# The maximum atomic spin moment and surface energy of films with (11-20) faces

The 10 films with (11-20) faces in the table below are compared by their maximum atomic spin moment and surface energy. Every entry is a calculated value, obtained with PBE as implemented in VASP.

| crystal | crystal structure | film | max. spin moment of an atom (μB) | surface energy (J/m²) |
|---|---|---|---|---|
| CaEu(11-20) | WC type | 11.7 Å | 6.76 | 0.52 |
| Mn2TeS(11-20) | R3m | 4.2 Å | 4.36 | 0.27 |
| MnCdSe2(11-20) | R3m | 8.6 Å | 4.32 | 0.31 |
| TiMnSbAs(11-20) | P3m1 | 5.6 Å | 3.51 | 1.16 |
| FeNi(11-20) | WC type | 8.8 Å | 2.98 | 2.18 |
| CrCuS2(11-20) | R3m | 7.0 Å | 2.94 | 0.59 |
| KNdO2(11-20) | R-3m | 3.6 Å | 2.83 | 0.67 |
| Fe5Ni(11-20) | R-3m | 5.8 Å | 2.82 | 1.37 |
| TaFeN2(11-20) | P-6m2 | 5.9 Å | 2.13 | 1.33 |
| TiNbN2(11-20) | P-6m2 | 7.3 Å | 0.23 | 2.49 |

- Among these crystals, TiNbN2(11-20) has the highest surface energy, at 2.49 J/m², and Mn2TeS(11-20) the lowest, at 0.27 J/m².
- As a rule, though not without exceptions, the maximum atomic spin moment falls as the surface energy rises.
- The tendency does not hold everywhere. For TiMnSbAs(11-20), the surface energy is 1.16 J/m², above the 0.59 J/m² of CrCuS2(11-20), but the maximum atomic spin moment of TiMnSbAs(11-20), 3.51 μB, is larger than that of CrCuS2(11-20), 2.94 μB.
- The comparison of FeNi(11-20) with KNdO2(11-20) yields a further exception. Here FeNi(11-20) shows the higher surface energy, 2.18 J/m² against 0.67 J/m² for KNdO2(11-20), and still its maximum atomic spin moment is larger, namely 2.98 μB rather than 2.83 μB.
- Separating out the 3 crystals that contain iron gives an average surface energy of 1.63 J/m² for this group and 0.86 J/m² for all others.